Below are 12 crystals that contain sulfur with their Young's modulus and transverse speed of sound. All values were calculated with MACE-MPA-0+D3(BJ) using MACE 0.3.16.

```
crystal        structure  Young's modulus (GPa)  transverse speed of sound (km/s)
Na3SbS4            I-43m                     24                               1.7
In2CdSe2S2            C2                     41                               1.8
ZrSnS4              Imma                     64                               2.5
Y4Cu4SeS3O4         I4mm                     94                               2.5
YAlS3                R32                     90                               3.1
Mg2Cd4SeS5          P3m1                     37                               1.8
KBiS2               R-3m                     59                               2.2
MgCd3Se2S2          Cmm2                     35                               1.7
In2CdSe3S             P1                     38                               1.7
CuSiPS               R3m                     74                               2.7
Mg5ZnHg2Te4S4         P1                     30                               1.5
Cs2HgS2O6           R-3m                     20                               1.2
```

The transverse speed of sound and the Young's modulus mostly move together, so a higher transverse speed of sound usually means a higher Young's modulus. Not every pair fits. The transverse speed of sound of CuSiPS is higher than that of Y4Cu4SeS3O4 (2.7 km/s against 2.5 km/s), and still the Young's modulus of CuSiPS is lower (74 GPa against 94 GPa).

Calculations like these don't show whether all of these crystals can actually be made, and some of them exist only on paper.